Point defects in crystals that contain nickel compared by distance to the site's neighbours and change in volume per atom

Here we compare 11 point defects in crystals that contain nickel. For each one the table gives the distance to the site's neighbours and change in volume per atom. The values come from PBEsol calculations in VASP.

| crystal | crystal structure | defect | mean distance to neighbours (Å) | change in volume (%) |
|---|---|---|---|---|
| Ni5Pt3Si4 | P3m1 | 25% Bi | 2.99 | 13.20 |
| Ta6ZnNi | Pm-3 | Cd-doped, cell of 32 atoms | 2.92 | 0.97 |
| ScNi2 | cubic Laves | 12.5% Hf | 2.85 | 0.01 |
| ScNiSb | half-Heusler | 12.5% Ag | 2.74 | 2.47 |
| Al2CoNi4Si3 | Amm2 | 12.5% Ag | 2.68 | 4.70 |
| NiPtSi2 | Pmn2_1 | 6.25% In | 2.66 | 1.99 |
| Ni3Sn2S2 | R-3m | 12.5% As | 2.66 | -1.44 |
| Ni3Si | P4/mmm | 25% Sb, +2% biaxial strain in the (001) plane | 2.55 | 3.50 |
| NiCu | P4/mmm | Co-doped, cell of 32 atoms | 2.48 | 0.16 |
| Tl2Ni3S2 | R-3m | 12.5% Cl | 2.22 | 0.72 |
| Ba6Ni5O15 | R32 | Au-doped, cell of 26 atoms | 2.01 | 3.58 |

Ni3Sn2S2 with 12.5% As shows the smallest change in volume per atom, -1.44 %. Ni5Pt3Si4 with 25% Bi shows the largest, 13.20 %. In this table the distance to the site's neighbours and the change in volume per atom show no clear relation.

Al2CoNi4Si3 with 12.5% Ag and Ni3Sn2S2 with 12.5% As match closely in distance to the site's neighbours, at 2.68 Å and 2.66 Å. In change in volume per atom they differ clearly, with 4.70 % and -1.44 %. The 4 crystals that contain silicon have a mean change in volume per atom of 5.85 %. The others have a mean of 0.92 %.